Crystals of space group Pmm2 that contain oxygen, computed mean nearest-neighbour distance and band gap

Below are mean nearest-neighbour distance and band gap of 13 crystals of space group Pmm2 that contain oxygen. The values come from PBE calculations run in Quantum ESPRESSO. Some of these crystals exist only on paper. The calculations do not show which of them can be made.

| crystal | mean nearest-neighbour distance (Å) | band gap (eV) |
|---|---|---|
| BaZr2PbO6 | 2.20 | 3.4 |
| SrZr2PbO6 | 2.16 | 3.3 |
| CaZr2PbO6 | 2.11 | 3.3 |
| Sr2TiSnO6 | 2.10 | 2.3 |
| AuSn2AsO6 | 2.05 | 0.3 |
| HfTiPb2O6 | 2.05 | 2.4 |
| ZrHf2VO8 | 2.03 | 0.0 |
| ScTaSn2O6 | 2.00 | 1.7 |
| SrTi2PbO6 | 1.99 | 2.3 |
| Ca2CdGeO5 | 1.99 | 1.8 |
| Mg2ScTaO6 | 1.93 | 2.6 |
| ZrHClO | 1.70 | 0.0 |
| TiHClO | 1.68 | 0.0 |

BaZr2PbO6 has the largest mean nearest-neighbour distance, 2.20 Å. TiHClO has the smallest, 1.68 Å. In most pairs of crystals, the one with the larger mean nearest-neighbour distance also has the larger band gap. Compare AuSn2AsO6 and Mg2ScTaO6: mean nearest-neighbour distance is 2.05 Å and 1.93 Å, band gap is 0.3 eV and 2.6 eV. So AuSn2AsO6 has the larger mean nearest-neighbour distance but the smaller band gap. The series CaZr2PbO6 2.11 Å, SrZr2PbO6 2.16 Å, BaZr2PbO6 2.20 Å shows mean nearest-neighbour distance increasing at every step down the group.